Here are 9 crystals of space group C2/m with their shear modulus and electronic permittivity. Every value was computed with r2SCAN, and the runs were done in the unnamed plane-wave code.

| crystal | shear modulus (GPa) | electronic relative permittivity |
|---|---|---|
| Sc4AlInN6 | 146.6 | 8.14 |
| Ca2Mg4Te3S3 | 28.7 | 5.76 |
| TiO2 | 67.6 | 5.53 |
| Ca2Mg4TeS5 | 42.6 | 5.26 |
| CaMg2Hg3O6 | 25.6 | 4.51 |
| MgNb2O6 | 50.3 | 4.12 |
| MgTa2O6 | 53.0 | 3.86 |
| Si3GeO8 | 203.5 | 3.43 |
| Cs2LiGaH4F2 | 13.4 | 2.88 |

The highest shear modulus belongs to Si3GeO8 and the lowest shear modulus to Cs2LiGaH4F2, with 203.5 GPa and 13.4 GPa respectively. We see no clear connection between the electronic permittivity and the shear modulus across these crystals. Averaged over the 5 crystals that contain magnesium, the shear modulus is 40.0 GPa. For the others it is 107.8 GPa.

Whether all of these crystals can be made is not something calculations of this kind can answer. Some exist only on paper.